# Calculated mean nearest-neighbour distance and formation energy for crystals of space group P-6m2 that contain ruthenium

The table below lists the mean nearest-neighbour distance and formation energy of 12 crystals of space group P-6m2 that contain ruthenium, all calculated with SevenNet-0 in SevenNet.

<table>
<tr><th>crystal</th><th>mean nearest-neighbour distance (Å)</th><th>formation energy (eV/atom)</th></tr>
<tr><td>Ru6WMo</td><td>2.6984</td><td>-0.1430</td></tr>
<tr><td>RhRu5</td><td>2.6866</td><td>0.0413</td></tr>
<tr><td>Ir3Ru7</td><td>2.6842</td><td>0.0307</td></tr>
<tr><td>Rh3Ru7</td><td>2.6740</td><td>0.0489</td></tr>
<tr><td>Ag3Ru7</td><td>2.6705</td><td>0.1582</td></tr>
<tr><td>Co3Ru3WMo</td><td>2.6414</td><td>-0.0448</td></tr>
<tr><td>NiRu5</td><td>2.5930</td><td>0.0692</td></tr>
<tr><td>Al5Co3Ru2</td><td>2.5917</td><td>-0.0008</td></tr>
<tr><td>Co3Cu5Ru2</td><td>2.5116</td><td>0.0988</td></tr>
<tr><td>Ru8SiGe3</td><td>2.5076</td><td>-0.1517</td></tr>
<tr><td>Co3Ni5Ru2</td><td>2.4924</td><td>0.1003</td></tr>
<tr><td>HfRuN2</td><td>2.2093</td><td>-0.4829</td></tr>
</table>

In this table the mean nearest-neighbour distance and the formation energy show no clear relation to each other. The mean nearest-neighbour distance spans the range from 2.2093 Å for HfRuN2 to 2.6984 Å for Ru6WMo.